Bromine-doped crystals: distance to the site's neighbours and change in volume per atom

For 9 bromine-doped crystals, distance to the site's neighbours and change in volume per atom were computed at the PBEsol level with VASP 6.6.1, as listed below.

| crystal | crystal structure | defect | mean distance to neighbours (Å) | change in volume (%) |
|---|---|---|---|---|
| Se | P3_221 | Br-doped, cell of 27 atoms | 2.83 | 1.98 |
| Mg6SeSO4 | P-3m1 | Br-doped, cell of 48 atoms | 2.62 | 1.89 |
| RuS2 | Pa-3 | Br-doped, cell of 24 atoms | 2.45 | 1.82 |
| Cd8SeS7 | Cmmm | Br-doped, cell of 32 atoms | 2.87 | 1.72 |
| GaSb | zinc blende | Br-doped, cell of 32 atoms | 2.79 | 1.53 |
| Pt4TeSe4S3 | P3m1 | Br-doped, cell of 36 atoms | 2.66 | 1.10 |
| ReSeS | F-43m | Br-doped, cell of 24 atoms | 2.53 | 0.98 |
| Mg6TeSe3S2 | P3m1 | Br-doped, cell of 48 atoms | 2.76 | 0.85 |
| PtSnTe2S2 | Cm | Br-doped, cell of 24 atoms | 2.85 | -0.55 |

Sorting by change in volume per atom gives no recognizable pattern in distance to the site's neighbours.